### Mean nearest-neighbour distance and ionisation energy of sheets that contain nitrogen

We report the mean nearest-neighbour distance and ionisation energy of 11 sheets that contain nitrogen. The values were obtained from rev-vdW-DF2 calculations in VASP.

| crystal | form | mean nearest-neighbour distance (Å) | ionisation energy (eV) |
|---|---|---|---|
| ZrNCl | 2 layers | 2.3397 | 6.77 |
| B2AsN | 2 layers | 1.5966 | 5.44 |
| AlN | single layer | 1.8030 | 5.47 |
| B3P2N | 2 layers | 1.5949 | 4.66 |
| BN | 4 layers | 1.4493 | 5.86 |
| AsN | 2 layers | 1.9097 | 5.11 |
| Ge2BrN | 2 layers | 2.1774 | 5.52 |
| AlPN2 | 2 layers | 1.7160 | 5.95 |
| FeTe2C2N2 | single layer | 1.5289 | 4.62 |
| AgNO2 | single layer | 1.4751 | 6.62 |
| InB2N3 | 3 layers | 1.5678 | 5.62 |

The ionisation energy is highest for ZrNCl and lowest for FeTe2C2N2. We find no clear link between the mean nearest-neighbour distance and the ionisation energy in this set. The mean nearest-neighbour distance is almost equal for B3P2N (1.5949 Å) and InB2N3 (1.5678 Å), whereas the ionisation energy is 4.66 eV and 5.62 eV, respectively.